I computed the minimum direct gap and effective hole mass for 12 crystals of three elements with vdW-DF-cx, using SIESTA, and collect the results in the following table. Before these calculations, I relaxed the crystal structures with r2SCAN. The mean atomic mass is not a result of my calculations. It follows directly from the formula.

| crystal | minimum direct gap (eV) | mean atomic mass (u) | hole mass (mₑ) |
|---|---|---|---|
| GaInP2 (P3m1) | 0.7 | 61.6 | 0.188 |
| Al3SbAs2 (P3m1) | 0.7 | 58.8 | 0.278 |
| LiSbS3 (R3c) | 0.6 | 45.0 | 0.785 |
| NaSbO2 (C2/c) | 1.4 | 44.2 | 0.899 |
| LiCu7O4 (C2/m) | 0.9 | 43.0 | 0.470 |
| Ge3SnO7 (C2) | 2.1 | 40.8 | 1.821 |
| MgZn5O6 (C222) | 1.2 | 37.3 | 0.573 |
| ZnGe3O7 (C2) | 2.3 | 35.9 | 1.734 |
| SnSiO4 (P2) | 2.7 | 35.1 | 2.817 |
| Al5AsP4 (Imm2) | 1.4 | 33.4 | 0.450 |
| MgGe3O7 (C2) | 3.0 | 32.2 | 4.008 |
| Al2BN3 (P3m1) | 4.7 | 17.8 | 0.803 |

In this table MgGe3O7 has the largest effective hole mass, 4.008 mₑ, and GaInP2 the smallest, 0.188 mₑ. In most cases, the crystal with the larger minimum direct gap also has the larger effective hole mass. The tendency does not hold for Al5AsP4 and LiSbS3: although the minimum direct gap of Al5AsP4 (1.4 eV) is larger than that of LiSbS3 (0.6 eV), the effective hole mass of Al5AsP4 (0.450 mₑ) is smaller than that of LiSbS3 (0.785 mₑ). A further exception is Al2BN3 against Ge3SnO7: Al2BN3 has the larger minimum direct gap (4.7 eV versus 2.1 eV), but its effective hole mass is smaller, at 0.803 mₑ compared with 1.821 mₑ. Of the crystals in the table, 3 contain germanium. Their mean effective hole mass is 2.521 mₑ, against 0.807 mₑ for the remaining ones.